Table of maximum gap near the Fermi level and maximum atomic spin moment for point defects in crystals that contain copper

Calculations with r2SCAN+rVV10 in the unnamed code give the maximum gap near the Fermi level and maximum atomic spin moment of the 8 point defects in crystals that contain copper shown in the table. The geometries used here come from an earlier relaxation with r2SCAN.

```
crystal    crystal structure                                      defect  max. gap near the Fermi level (eV)  max. spin moment of an atom (μB)
GaInCu2O4               Pmma                  Hg-doped, cell of 32 atoms                                0.46                               0.1
Cu2AgPS4              Pmn2_1                  Pb-doped, cell of 32 atoms                                0.38                               0.2
CuScO2              P6_3/mmc  middle pair of P dopants, cell of 32 atoms                                1.40                               0.3
CuPN2                  I-42d                  Pt-doped, cell of 32 atoms                                0.93                               0.5
CuPbAsO4                 P-1            O interstitial, cell of 29 atoms                                1.19                               0.6
Nb2Cu3O8                 P-1                   F-doped, cell of 26 atoms                                1.14                               0.7
Cu2GeO4             I4_1/amd                  Ag-doped, cell of 28 atoms                                0.85                               0.7
Cu3PSe4               Pmn2_1                  Mn-doped, cell of 32 atoms                                0.22                               4.1
```

Of all entries, Mn-doped Cu3PSe4 has the largest maximum atomic spin moment (4.1 μB) and Hg-doped GaInCu2O4 the smallest (0.1 μB). No clear trend connects the maximum gap near the Fermi level with the maximum atomic spin moment for these crystals. The 5 crystals that contain oxygen have a mean maximum atomic spin moment of 0.5 μB. The others have a mean of 1.6 μB.